**Crystals that contain zirconium: refractive index, band gap and density**

This table holds 9 crystals that contain zirconium. Each row gives the refractive index, band gap and density, calculated with r2SCAN in the unnamed code.

```
crystal	structure	long-wavelength refractive index	band gap (eV)	density (g/cm³)
ZrSiC2	R3m	3.515	1.276	4.5
Zr2SN2	P6_3/mmc	2.930	0.899	5.5
ZrTiN2O	I4mm	2.542	1.365	3.8
PbZrO3	cubic perovskite	2.485	2.851	8.0
ZrTiO4	I4_1md	2.392	2.748	4.8
ZrSnO3	R3m	2.309	3.202	5.8
Zr3HfO8	P-42m	2.233	4.719	7.1
NaZr2BiO6	R3	2.183	3.707	6.2
Zr3SnO8	Immm	2.123	3.216	5.7
```

Crystals with a larger band gap mostly have a lower refractive index. Zr3SnO8 has a band gap of 3.216 eV and a refractive index of 2.123. Zr3HfO8 has a larger band gap, 4.719 eV. Its refractive index, 2.233, is nonetheless higher. This pair goes against the trend. The refractive index of ZrSiC2 is 3.515. This is the highest value here. The lowest value belongs to Zr3SnO8, at 2.123.